### Computed mean nearest-neighbour distance and formation energy across crystals that contain titanium

For 17 crystals that contain titanium we calculated the mean nearest-neighbour distance and formation energy with r2SCAN in GPAW 26.7.0, and the results are in the table below. Keep in mind that the mean atomic mass is worked out from the formula alone.

```
crystal            mean nearest-neighbour distance (Å)  formation energy (eV/atom)  mean atomic mass (u)
ScTi2AuO6 (I-42m)                                2.042                       -2.64                 43.37
TiNb2NiCu6 (P4mm)                                2.510                        0.01                 67.36
Ti2TaVSi8 (C222)                                 2.507                       -0.48                 46.03
TiTa2NbSi8 (Pmm2)                                2.512                       -0.36                 60.61
TiTaRu2 (P4/mmm)                                 2.683                       -0.60                107.74
HfTi7Si8 (Fmmm)                                  2.625                       -0.51                 46.14
Ba2TiSnO6 (Fm-3m)                                2.176                       -2.92                 53.72
Ti2Pd3 (Cmcm)                                    2.631                       -0.63                 83.00
TiB (Cmcm)                                       2.085                       -0.88                 29.34
TiW (R3)                                         2.590                        0.07                115.85
CaTiMoO6 (P312)                                  1.968                       -2.83                 31.10
Ti2AlN (P6_3/mmc)                                2.266                       -1.28                 34.18
TiV4Si3 (I4/mcm)                                 2.463                       -0.59                 41.99
TiTaSi (P3_212)                                  2.711                       -0.41                 85.63
Ti3NbSi8 (Amm2)                                  2.495                       -0.51                 38.43
TiNbAl6 (C2/m)                                   2.702                       -0.46                 37.83
Mg2TiGeO6 (R3)                                   1.905                       -2.76                 26.51
```

On the whole, the mean nearest-neighbour distance and the mean atomic mass go up together: a larger mean nearest-neighbour distance tends to come with a higher mean atomic mass. TiNbAl6 and TiNb2NiCu6 do not follow this. The mean nearest-neighbour distance of TiNbAl6 is larger (2.702 Å versus 2.510 Å), but its mean atomic mass of 37.83 u is lower than the 67.36 u of TiNb2NiCu6.

In terms of mean nearest-neighbour distance, Mg2TiGeO6 sits at the low end with 1.905 Å and TiTaSi at the high end with 2.711 Å. TiTaRu2 and TiNbAl6 are a good example that a similar mean nearest-neighbour distance does not mean a similar mean atomic mass: 2.683 Å and 2.702 Å, but 107.74 u and 37.83 u.